Here we look at 10 crystals that contain niobium. Their volume per atom, Young's modulus and bulk modulus were calculated with PET-MAD-S 1.6, using UPET 0.3.1, and are collected in the table.

| crystal | volume per atom (Å³) | Young's modulus (GPa) | bulk modulus (GPa) |
|---|---|---|---|
| TaNb3N5 (Cm) | 11.23 | 339.18 | 259.9 |
| Ta2NbWS8 (P-1) | 18.97 | 158.03 | 78.6 |
| TiNbC (R3m) | 13.67 | 93.36 | 163.4 |
| Nb2AsP (Imm2) | 16.76 | 234.83 | 163.1 |
| Ti2NbN3 (P-3m1) | 9.93 | 343.78 | 262.0 |
| NbMo3 (R-3m) | 16.23 | 214.87 | 169.7 |
| TaNbC2 (P321) | 12.22 | 366.74 | 265.6 |
| Ta2NbAl12W (Pmmm) | 15.44 | 239.98 | 132.8 |
| Nb3WC4 (Pm-3m) | 11.09 | 356.16 | 276.7 |
| Ta2NbW5 (I4/mmm) | 16.65 | 219.23 | 191.2 |

If we order the crystals by volume per atom, the bulk modulus mostly falls along the list. Check Ta2NbW5 and TiNbC for yourself. Ta2NbW5 has the larger volume per atom (16.65 Å³, against 13.67 Å³ for TiNbC), yet its bulk modulus (191.2 GPa) is higher than that of TiNbC (163.4 GPa). Splitting the table helps: the 3 crystals that contain carbon average 12.33 Å³ in volume per atom, while the others average 15.03 Å³.